VASP 6.6.1 was used to calculate change in volume per atom and distance to the site's neighbours at the LAK level for 18 point defects in crystals that contain gallium, and the table reports the values obtained.

| crystal | crystal structure | defect | change in volume (%) | mean distance to neighbours (Å) |
|---|---|---|---|---|
| HfGa2Ag | P4/mmm | 25% Pt | -1.5 | 2.895 |
| GaIn3As4 | R3m | Pb-doped, cell of 32 atoms | 2.7 | 2.830 |
| Ga2InN3 | R3 | Cd-doped, cell of 24 atoms | 0.4 | 2.228 |
| AlGaIn2O6 | P-6m2 | 16.7% P | 16.8 | 2.074 |
| GaInCu2O4 | P-3m1 | 25% Cl | 16.0 | 2.127 |
| GaN | wurtzite | 25% Cl | 27.0 | 2.972 |
| Al5GaN6 | Cm | 16.7% C | 2.7 | 2.000 |
| Al3GaPN3 | P3m1 | In-doped, cell of 32 atoms | 2.0 | 2.162 |
| Al2GaN3 | P6_3mc | Ge-doped, cell of 48 atoms | 1.3 | 1.981 |
| AlGa4InAs6 | P3m1 | 16.7% S | 0.2 | 2.470 |
| Al3GaSb2P2 | P-4m2 | C-doped, cell of 32 atoms | -3.4 | 2.054 |
| Al2Ga4PN5 | P3m1 | 20% O | 2.8 | 1.987 |
| Ga2In3As5 | I-4m2 | 20% Te | 9.2 | 2.968 |
| GaAl3N4 | P3m1 | Ge-doped, cell of 32 atoms | 1.2 | 2.032 |
| GaP | zinc blende | 12.5% Se | 3.2 | 2.564 |
| Al2GaB2N5 | R3m | 20% C | 2.7 | 1.577 |
| Nb4GaSe8 | F-43m | 12.5% Te | 2.4 | 2.781 |
| GaIn3SbAs3 | Pmm2 | 16.7% Te, +1% biaxial strain in the (001) plane | 3.2 | 2.855 |

Of all entries, GaN with 25% Cl has the largest change in volume per atom, 27.0 %, and C-doped Al3GaSb2P2 the smallest, -3.4 %. Change in volume per atom and distance to the site's neighbours do not follow each other in any evident way here.